# Data on titanium-doped crystals: change in volume per atom, distance to the site's neighbours and maximum gap near the Fermi level

Each of the 7 titanium-doped crystals below appears with its change in volume per atom, distance to the site's neighbours and maximum gap near the Fermi level, computed with HSE06 in the unnamed plane-wave code.

```
crystal      crystal structure                      defect  change in volume (%)  mean distance to neighbours (Å)  max. gap near the Fermi level (eV)
ScVO4                 I4_1/amd  Ti-doped, cell of 48 atoms                 0.865                             1.79                                3.54
CaAl2O4                 P2_1/m  Ti-doped, cell of 56 atoms                 1.277                             1.99                                3.31
LaVO4                   P2_1/c  Ti-doped, cell of 24 atoms                 1.591                             1.82                                2.90
CaVO2                     C2/m  Ti-doped, cell of 32 atoms                 0.411                             2.21                                1.85
ZnSnP2                   I-42d  Ti-doped, cell of 40 atoms                -0.748                             2.40                                1.64
CdGeP2                   I-42d  Ti-doped, cell of 32 atoms                -0.385                             2.50                                1.38
ZnCuAgSnTe4                I-4  Ti-doped, cell of 32 atoms                -1.035                             2.63                                0.83
```

On the whole, the maximum gap near the Fermi level runs against the distance to the site's neighbours, with a larger distance to the site's neighbours usually accompanied by a smaller maximum gap near the Fermi level. One case against the tendency: Ti-doped CaAl2O4, with a larger distance to the site's neighbours than Ti-doped LaVO4 (1.99 Å against 1.82 Å), has a maximum gap near the Fermi level of 3.31 eV, which is larger than the 2.90 eV of Ti-doped LaVO4.